This page collects the calculated gap between filled and empty levels and maximum atomic spin moment of 9 point defects in crystals that contain nitrogen, obtained with optB88-vdW in SIESTA. Relaxation of the structures was done earlier with r2SCAN, not with the method used here.

```
crystal	crystal structure	defect	gap between filled and empty levels (eV)	max. spin moment of an atom (μB)
Si3Ge2SnN8	Pm	Cr-doped, cell of 28 atoms	0.74	1.8
MnCN2	R-3m	P-doped, cell of 32 atoms	0.58	4.4
YAlGa4N6	Cm	Ga vacancy (site 2 of 2), cell of 35 atoms	0.52	0.6
Al2Ga3InN6	Cm	16.7% Mn	0.23	3.6
Mg3MoN4	Pmn2_1	Ga-doped, cell of 32 atoms	0.00	0.2
Al5GaN6	R3	16.7% C	0.00	0.4
Hf3N4	I-43d	N interstitial, cell of 29 atoms	0.00	0.2
Y2CN2O2	P6_3/mmc	B-doped, cell of 42 atoms	0.00	0.3
Si3N4	Fd-3m	3.12% C	0.00	0.4
```

Maximum atomic spin moment and gap between filled and empty levels mostly rise together: a larger maximum atomic spin moment usually means a larger gap between filled and empty levels. P-doped MnCN2 goes against this: its maximum atomic spin moment is larger than that of Cr-doped Si3Ge2SnN8 (4.4 μB against 1.8 μB), yet its gap between filled and empty levels is smaller (0.58 eV against 0.74 eV).